**Calculated surface energy and mean nearest-neighbour distance of films with (11-20) faces**

The table below lists the surface energy and mean nearest-neighbour distance of 14 films with (11-20) faces, all calculated with SevenNet-l3i5 in SevenNet.

| crystal | crystal structure | film | surface energy (J/m²) | mean nearest-neighbour distance (Å) |
|---|---|---|---|---|
| AlAgO2(11-20) | R-3m | 4.3 Å | 1.174 | 1.89 |
| VMnN2(11-20) | R-3m | 5.8 Å | 1.345 | 1.91 |
| LiTaO3(11-20) | R3c | 10.3 Å | 1.125 | 1.91 |
| TiCrC2(11-20) | R-3m | 5.9 Å | 2.492 | 1.95 |
| NbMoB4(11-20) | P6/mmm | 6.2 Å | 1.646 | 1.97 |
| SiSn2C(11-20) | P3m1 | 5.9 Å | 0.662 | 2.30 |
| Co2NiSi6(11-20) | P-3m1 | 5.6 Å | 1.561 | 2.31 |
| AlGa2As2P(11-20) | P3m1 | 4.0 Å | 0.529 | 2.37 |
| Ga4As3P(11-20) | R3m | 8.0 Å | 0.577 | 2.41 |
| Zr2InC(11-20) | P6_3/mmc | 8.3 Å | 1.508 | 2.44 |
| CaCuP(11-20) | P6_3/mmc | 6.0 Å | 1.043 | 2.48 |
| Cu2Pt(11-20) | CdI2 type | 6.7 Å | 1.853 | 2.48 |
| FePt(11-20) | R-3m | 8.1 Å | 1.833 | 2.53 |
| Cd5Te2SeS2(11-20) | R3m | 6.5 Å | 0.232 | 2.63 |

Knowing the surface energy of a crystal in this table tells us little about its mean nearest-neighbour distance.